For 8 films with (10-10) faces that contain tin, the surface energy and mean nearest-neighbour distance were calculated with LDA in VASP, and the table gathers the results.

| crystal | crystal structure | film | surface energy (J/m²) | mean nearest-neighbour distance (Å) |
|---|---|---|---|---|
| AgAuSn2(10-10) | P-3m1 | 3.7 Å | 0.705 | 2.69 |
| LiAuSn2(10-10) | P-3m1 | 11.2 Å | 0.787 | 2.64 |
| CuPtSn2(10-10) | P-3m1 | 7.1 Å | 1.124 | 2.59 |
| Mg2Sn(10-10) | P-62m | 4.9 Å | 0.555 | 2.97 |
| CoSn(10-10) | P6/mmm | 6.0 Å | 1.797 | 2.49 |
| CuSn(10-10) | NiAs type | 14.1 Å | 1.056 | 2.54 |
| LiCu2Sn(10-10) | P6_3/mmc | 3.6 Å | 1.600 | 2.43 |
| MgSn2Br6(10-10) | P-31m | 6.1 Å | 0.260 | 2.67 |

Sorting the table by surface energy reveals a broad trend: crystals with a higher surface energy mostly have a smaller mean nearest-neighbour distance. The rule does not hold for every pair. AgAuSn2(10-10) has a higher surface energy than MgSn2Br6(10-10) (0.705 J/m² against 0.260 J/m²), yet a larger mean nearest-neighbour distance (2.69 Å against 2.67 Å). The largest mean nearest-neighbour distance in the table belongs to Mg2Sn(10-10), at 2.97 Å, and the smallest mean nearest-neighbour distance to LiCu2Sn(10-10), at 2.43 Å.